### Calculated density of states near the Fermi level and net spin moment per atom for films with (10-10) faces

Below are the density of states near the Fermi level and net spin moment per atom of 11 films with (10-10) faces. All values were calculated with LDA using SIESTA 5.4.2. Structures used here come from an earlier relaxation with PBE.

```
crystal          crystal structure                    film  DOS within 0.2 eV of the Fermi level (states/eV per atom)  net moment per atom (μB)
Ti2Nb4C3(10-10)                  –  8 Å, Ti at the surface                                                      0.993                       0.0
Ta4V2C3(10-10)                   –   8 Å, V at the surface                                                      0.833                       0.3
NiPd5(10-10)                 P-3m1                   9.6 Å                                                      2.026                       0.3
FeGe(10-10)                 P6/mmm                  14.3 Å                                                      0.770                       0.8
CoAg(10-10)                   R-3m                   4.7 Å                                                      1.536                       0.9
Fe2Si(10-10)                 P-3m1                  13.6 Å                                                      0.775                       0.9
FeTe(10-10)              NiAs type                  14.3 Å                                                      1.191                       1.1
MnZnTe2(10-10)               P-3m1                   7.1 Å                                                      0.499                       1.2
MnFeTe2(10-10)               P-3m1                   3.6 Å                                                      1.333                       1.6
FeNi(10-10)                   R-3m                   3.6 Å                                                      1.244                       1.8
MnTe(10-10)              NiAs type                  11.0 Å                                                      0.738                       2.0
```

Density of states near the Fermi level shows no clear dependence on net spin moment per atom here.